This table contains 9 crystals that contain lithium. Their maximum zone-centre phonon frequency without LO shift and mean nearest-neighbour distance were not taken from experiment but calculated with CHGNet 0.3.0 in the chgnet package.

```
crystal       structure  max. phonon at Γ, no LO shift (cm⁻¹)  mean nearest-neighbour distance (Å)
Li2TiTeO6          Pmm2                                 755.7                               1.8845
Li2HfWO6             C2                                 743.3                               1.9981
LiI            wurtzite                                 253.5                               2.7976
LiCl          rock salt                                 162.3                               2.5728
LiCl           wurtzite                                 290.2                               2.4102
LiZnAs     half-Heusler                                 263.3                               2.5884
Li2TiWO6           Pmm2                                 814.5                               1.8604
Li2NbVO6            R-3                                 776.7                               1.9384
LiHf2FeO6          Amm2                                 840.6                               1.9623
```

The mean nearest-neighbour distance and the maximum zone-centre phonon frequency without LO shift largely run in opposite directions: the higher the maximum zone-centre phonon frequency without LO shift, the smaller the mean nearest-neighbour distance in most cases. Against this tendency, the mean nearest-neighbour distance of LiHf2FeO6 (1.9623 Å) is larger than that of Li2TiTeO6 (1.8845 Å), even though the maximum zone-centre phonon frequency without LO shift of LiHf2FeO6 (840.6 cm⁻¹) is higher than that of Li2TiTeO6 (755.7 cm⁻¹).

The highest maximum zone-centre phonon frequency without LO shift in the table is found for LiHf2FeO6 (840.6 cm⁻¹), the lowest for LiCl (rock salt) (162.3 cm⁻¹). A mean maximum zone-centre phonon frequency without LO shift of 786.2 cm⁻¹ is obtained for the 5 crystals that contain oxygen, compared with 242.3 cm⁻¹ for the others. Calculations like these leave open whether all of the crystals can be made, and some of them exist only on paper.